**Single layers: ionisation energy and net spin moment per atom**

This brief covers 9 single layers. Their ionisation energy and net spin moment per atom were calculated with HSE06, run in VASP 6.6.1. Before the calculations, the structures were relaxed using rev-vdW-DF2.

| crystal | ionisation energy (eV) | net moment per atom (μB) |
|---|---|---|
| VTe2 | 5.2 | 0.333 |
| CrSiTe3 | 5.3 | 0.600 |
| CrPSe4 | 6.0 | 0.500 |
| MnPtS4 | 6.5 | 0.500 |
| MnZnBr4 | 7.3 | 0.833 |
| VBr3 | 7.5 | 0.500 |
| CrBr3 | 7.5 | 0.750 |
| CrClO | 7.6 | 1.000 |
| MnCdCl4 | 7.9 | 0.833 |

The ionisation energy and the net spin moment per atom broadly move together: crystals with a higher ionisation energy generally have a larger net spin moment per atom. For MnPtS4 and CrSiTe3 the order is different: MnPtS4 has the higher ionisation energy (6.5 eV versus 5.3 eV), while its net spin moment per atom (0.500 μB) is smaller than that of CrSiTe3 (0.600 μB).